MACE-MPA-0 calculations performed in MACE 0.3.16 provide the formation energy and mean nearest-neighbour distance of the 12 crystals that contain cobalt collected here.

```
crystal,structure,formation energy (eV/atom),mean nearest-neighbour distance (Å)
Co2NiPdSi8,C2/m,-0.384,2.3285
Nb2Co8CuMo,P-4m2,-0.040,2.4706
CoNiRuGe6,C2/c,-0.154,2.4748
CoCuAs4,P-1,-0.047,2.3660
Al2GaCo2,P3m1,-0.396,2.4253
Co3Rh,Pmm2,0.032,2.5119
Co2NiSn,F-43m,0.065,2.5734
TaCo5CuRu,Pmm2,0.022,2.5289
CoW3,Cu3Au type,0.243,2.7463
Co10AgPd3,Pm,0.137,2.4899
Co2PtIrSi4,Pm,-0.622,2.3264
Co4Pd,C2/m,0.062,2.4624
```

Among these crystals, CoW3 has the highest formation energy (0.243 eV/atom) and Co2PtIrSi4 the lowest formation energy (-0.622 eV/atom). A larger mean nearest-neighbour distance is, for most entries, accompanied by a higher formation energy. CoNiRuGe6 and Co4Pd run counter to this tendency. With 2.4748 Å, CoNiRuGe6 has a larger mean nearest-neighbour distance than Co4Pd with 2.4624 Å, but a lower formation energy: -0.154 eV/atom compared with 0.062 eV/atom. Not all of these crystals are necessarily makeable, and calculations of this kind do not decide the matter. Some exist only on paper.